The table lists the densities of states near the Fermi level of 17 crystals that contain arsenic, which we calculate with PBE in FLEUR. Unlike the other columns, the mean atomic mass depends only on the formula.

```
crystal            mean atomic mass (u)  DOS within 0.2 eV of the Fermi level (states/eV per atom)
CoNiAs2 (P-3m1)                      67                                                      0.675
SrPtAs (P6_3/mmc)                   119                                                      0.644
NiAs (NiAs type)                     67                                                      0.604
In2SbAs (R-3m)                      107                                                      0.547
GaSbAs2 (P-4m2)                      85                                                      0.468
BaZnPdAs2 (C2/m)                     92                                                      0.463
WAs2 (C2/m)                         111                                                      0.412
SrPd2As2 (I4/mmm)                    90                                                      0.407
TaAs (P-62m)                        128                                                      0.379
CdPd5As (P4/mmm)                    103                                                      0.360
Al2AsP (R-3m)                        40                                                      0.327
Cd2AsBr (R-3m)                       95                                                      0.216
NbAs (WC type)                       84                                                      0.203
AlBSbAs (R3m)                        59                                                      0.199
InPt5As (P4/mmm)                    166                                                      0.174
Al2Ga2AsN3 (P3m1)                    39                                                      0.142
In3AsPN (P3m1)                       77                                                      0.120
```

CoNiAs2 shows the highest density of states near the Fermi level in the table (0.675 states/eV per atom), while In3AsPN shows the lowest (0.120 states/eV per atom). Across the table, the mean atomic mass gives no clear guide to the density of states near the Fermi level. Despite a similar mean atomic mass, 85 u for GaSbAs2 and 84 u for NbAs, the two differ clearly in the density of states near the Fermi level: 0.468 states/eV per atom against 0.203 states/eV per atom. Averaged over the 3 crystals that contain aluminium, the density of states near the Fermi level comes to 0.223 states/eV per atom, against 0.405 states/eV per atom for the rest.